Calculated mean nearest-neighbour distance and layer spacing for sheets that contain bromine

Each of the 18 sheets that contain bromine in the table was calculated with PBE+D3(BJ) in Quantum ESPRESSO 7.5, and the columns give the mean nearest-neighbour distance and layer spacing that came out.

| crystal | form | mean nearest-neighbour distance (Å) | layer spacing (Å) |
|---|---|---|---|
| HgPBr | 3 layers | 2.384 | 5.144 |
| Ag4I2BrCl | 2 layers | 2.741 | 5.818 |
| Mg2BrCl3 | 2 layers | 2.535 | 6.057 |
| ZnCdBr2Cl2 | 2 layers | 2.567 | 6.121 |
| AuBr | 3 layers | 2.495 | 6.226 |
| ZnCdBr4 | 2 layers | 2.670 | 6.285 |
| CdHgBr4 | 2 layers | 2.810 | 6.326 |
| CdBr2 | 3 layers | 2.796 | 6.328 |
| SbBr3 | 2 layers | 2.830 | 6.446 |
| BiBr3 | 2 layers | 2.887 | 6.459 |
| MgIBr | 2 layers | 2.775 | 6.563 |
| LiInI2Br2 | 2 layers | 2.770 | 6.629 |
| Zn2PBr | parallel, Br over Br | 2.362 | 6.747 |
| Cd2AsBr | parallel, Cd over Cd | 2.644 | 6.858 |
| LaBr2 | 4 layers | 3.037 | 6.890 |
| In2BrClO2 | 2 layers | 2.302 | 8.419 |
| Sn2BrN | 2 layers | 2.386 | 10.922 |
| In2PBr | 2 layers | 2.664 | 11.101 |

The mean nearest-neighbour distance does not follow the layer spacing in any clear way across these crystals. Among these crystals, In2BrClO2 has the smallest mean nearest-neighbour distance, 2.302 Å, while LaBr2 has the largest mean nearest-neighbour distance, 3.037 Å.